# Calculated transverse speed of sound, longitudinal speed of sound and lattice thermal conductivity at 300 K of crystals of space group P3m1

Calculations with PBEsol in VASP give the transverse speed of sound, longitudinal speed of sound and lattice thermal conductivity at 300 K of the 8 crystals of space group P3m1 listed below.

```
crystal,transverse speed of sound (km/s),longitudinal speed of sound (km/s),lattice thermal conductivity at 300 K (W/(m K))
LuCuS2,2.4,4.6,7
In6SbAs3P2,2.2,4.1,9
Ga3SbAsP,2.7,4.7,19
Al3Sb2As,2.8,4.9,27
AlInAsP,2.8,5.2,30
MgZn2O3,3.0,6.4,35
Ga2InN3,3.5,6.5,70
AlBPN,6.2,10.4,197
```

The lattice thermal conductivity at 300 K ranges from 7 W/(m K) for LuCuS2 to 197 W/(m K) for AlBPN. As a rule, though not without exceptions, a higher lattice thermal conductivity at 300 K goes with a higher longitudinal speed of sound in this table.

Compare In6SbAs3P2 with LuCuS2: a higher lattice thermal conductivity at 300 K for In6SbAs3P2 (9 W/(m K) against 7 W/(m K)) comes with a lower longitudinal speed of sound (4.1 km/s against 4.6 km/s). Among the 3 crystals that contain aluminium, the mean lattice thermal conductivity at 300 K is 85 W/(m K). The other crystals give a mean of 28 W/(m K).